Table of band gap, elastic constant C11 and shear modulus for crystals that contain barium

Calculations with PBEsol in GPAW 26.7.0 gave the band gap, elastic constant C11 and shear modulus listed here for 13 crystals that contain barium.

```
crystal	structure	band gap (eV)	C11 (GPa)	shear modulus (GPa)
BaI2	P-62m	2.81	39.8	10
BaHg	CsCl type	0.00	44.1	16
BaCl2	P-62m	4.39	60.9	16
BaAg2S2	P-3m1	0.79	100.4	18
Ba4Bi2O	I4/mmm	0.47	71.6	21
Ba4Sb2O	I4/mmm	0.53	76.7	22
BaHfS3	P3m1	1.40	105.3	23
Ba3SnO	Pm-3m	0.00	78.9	28
BaSiF6	R-3m	7.53	106.3	30
BaTiSO2	P4/mmm	0.50	235.6	74
Ba2YBiO6	Fm-3m	2.35	254.5	74
Ba2WMoO6	Fm-3m	0.00	347.9	97
BaNbO3	cubic perovskite	0.00	349.9	98
```

Across the table, the shear modulus tends to be higher in crystals whose elastic constant C11 is higher. Compare BaAg2S2 and Ba4Sb2O: the elastic constant C11 is 100.4 GPa for BaAg2S2 and 76.7 GPa for Ba4Sb2O, while the shear modulus is 18 GPa and 22 GPa. So the crystal with the higher elastic constant C11 here has the lower shear modulus.